For 12 point defects in crystals that contain indium, we calculated the distance to the site's neighbours and change in volume per atom with r2SCAN in the unnamed code, and the results are collected below.

```json
[
  {"crystal": "Y3InN4", "crystal structure": "I4/mmm", "defect": "Sn-doped, cell of 32 atoms", "mean distance to neighbours (Å)": 2.414, "change in volume (%)": 0.46},
  {"crystal": "Ga4In2Sb5As", "crystal structure": "Pm", "defect": "Sn-doped, cell of 24 atoms", "mean distance to neighbours (Å)": 2.811, "change in volume (%)": 1.07},
  {"crystal": "In3Sb2P", "crystal structure": "P3m1", "defect": "Sn-doped, cell of 24 atoms", "mean distance to neighbours (Å)": 2.843, "change in volume (%)": 1.08},
  {"crystal": "Ga3InP4", "crystal structure": "Amm2", "defect": "Ge-doped, cell of 32 atoms", "mean distance to neighbours (Å)": 2.459, "change in volume (%)": 0.74},
  {"crystal": "YSc2InN4", "crystal structure": "I-4m2", "defect": "Se-doped, cell of 32 atoms", "mean distance to neighbours (Å)": 2.547, "change in volume (%)": 4.78},
  {"crystal": "In6As5P", "crystal structure": "P3m1", "defect": "Ge-doped, cell of 48 atoms", "mean distance to neighbours (Å)": 2.506, "change in volume (%)": -0.20},
  {"crystal": "AlGa2InAs4", "crystal structure": "R3m", "defect": "Zn-doped, cell of 48 atoms", "mean distance to neighbours (Å)": 2.469, "change in volume (%)": -0.17},
  {"crystal": "Sc6InCd", "crystal structure": "P-6m2", "defect": "Al-doped, cell of 48 atoms", "mean distance to neighbours (Å)": 3.136, "change in volume (%)": -0.56},
  {"crystal": "In3Pd2", "crystal structure": "P-3m1", "defect": "5.56% Pb", "mean distance to neighbours (Å)": 2.816, "change in volume (%)": 1.00},
  {"crystal": "Al3InN4", "crystal structure": "P3m1", "defect": "Ge-doped, cell of 32 atoms", "mean distance to neighbours (Å)": 1.903, "change in volume (%)": 0.69},
  {"crystal": "In2Pt", "crystal structure": "antifluorite", "defect": "2.5% Ga", "mean distance to neighbours (Å)": 2.652, "change in volume (%)": -0.45},
  {"crystal": "GaIn3GeTe5", "crystal structure": "Imm2", "defect": "P-doped, cell of 30 atoms", "mean distance to neighbours (Å)": 2.700, "change in volume (%)": -2.01}
]
```

Across these crystals, the distance to the site's neighbours and the change in volume per atom do not appear to be related in any obvious way. The change in volume per atom is largest for Se-doped YSc2InN4 and smallest for P-doped GaIn3GeTe5, at 4.78 % and -2.01 % respectively. Averaged over the 3 entries that contain nitrogen, the change in volume per atom comes to 1.98 %, against 0.06 % for the remaining crystals. The distance to the site's neighbours of Se-doped YSc2InN4 and of Ge-doped In6As5P is nearly identical, at 2.547 Å and 2.506 Å, yet the change in volume per atom is 4.78 % for Se-doped YSc2InN4 and -0.20 % for Ge-doped In6As5P.